The chgnet package calculations at the CHGNet 0.3.0 level supplied the elastic constant C11, mean nearest-neighbour distance and elastic constant C12 of the 14 crystals of two elements collected here.

\begin{tabular}{lrrrr}
\hline
crystal & structure & C11 (GPa) & mean nearest-neighbour distance (Å) & C12 (GPa) \\
\hline
Gd2O3 & P-3m1 & 238.02 & 2.33 & 155.5 \\
ScGa & CsCl type & 68.90 & 2.90 & 70.1 \\
LaBi & rock salt & 82.05 & 3.31 & 39.7 \\
LaP & rock salt & 113.52 & 3.01 & 56.9 \\
Rb2S & antifluorite & 24.46 & 3.39 & 8.3 \\
Na3Sb & P6\_3/mmc & 16.41 & 3.15 & 21.9 \\
VMn & CsCl type & 242.69 & 2.49 & 167.5 \\
ZrN & rock salt & 289.87 & 2.31 & 185.1 \\
Ag2Se & Pn-3m & 41.79 & 2.49 & 42.5 \\
AlPt & CsCl type & 168.15 & 2.68 & 187.4 \\
Gd2O3 & R-3c & 208.17 & 2.28 & 115.5 \\
NiSi2 & fluorite & 94.52 & 2.34 & 115.7 \\
RuGe & CsCl type & 284.65 & 2.64 & 238.2 \\
CaPd5 & P6/mmm & 138.37 & 2.77 & 80.3 \\
\hline
\end{tabular}

Sorting the table by mean nearest-neighbour distance reveals a broad trend: crystals with a larger mean nearest-neighbour distance mostly have a lower elastic constant C11. The rule does not hold for every pair. LaP has a larger mean nearest-neighbour distance than Ag2Se (3.01 Å against 2.49 Å), yet a higher elastic constant C11 (113.52 GPa against 41.79 GPa). At the top stands Rb2S, whose mean nearest-neighbour distance of 3.39 Å is the largest in the table. At the other end lies Gd2O3 (R-3c), at 2.28 Å.